**Calculated maximum shift of a host atom and density of states near the Fermi level of platinum interstitials**

This table covers 6 platinum interstitials. Their maximum shift of a host atom and density of states near the Fermi level were obtained from calculations with PBE+D3(BJ) in VASP 6.6.1.

```
crystal,crystal structure,defect,max. shift of a host atom (Å),DOS within 0.4 eV of the Fermi level (states/eV per atom)
Pt2TeS3,P3m1,"Pt interstitial, cell of 25 atoms",0.41,0.32
PtSnSe4,P-3m1,"Pt interstitial, cell of 25 atoms",0.47,0.23
PtSeS,P-3m1,"Pt interstitial, cell of 25 atoms",0.51,0.32
Pt2Te3,R-3m,"Pt interstitial, cell of 31 atoms",0.23,0.34
PtSe2,CdI2 type,"Pt interstitial, −2% biaxial strain in the (0001) plane, cell of 28 atoms",0.26,0.36
PtTe2,CdI2 type,"Pt interstitial, cell of 28 atoms",0.21,0.43
```

The density of states near the Fermi level ranges from 0.23 states/eV per atom for the Pt interstitial in PtSnSe4 to 0.43 states/eV per atom for the Pt interstitial in PtTe2. A higher density of states near the Fermi level tends to go with a smaller maximum shift of a host atom, although not in every case. The Pt interstitial in PtSeS has a higher density of states near the Fermi level than the Pt interstitial in PtSnSe4 (0.32 states/eV per atom against 0.23 states/eV per atom), yet its maximum shift of a host atom is larger, at 0.51 Å against 0.47 Å. Of the entries, 3 contain selenium. Their density of states near the Fermi level averages 0.30 states/eV per atom, against 0.36 states/eV per atom for the others.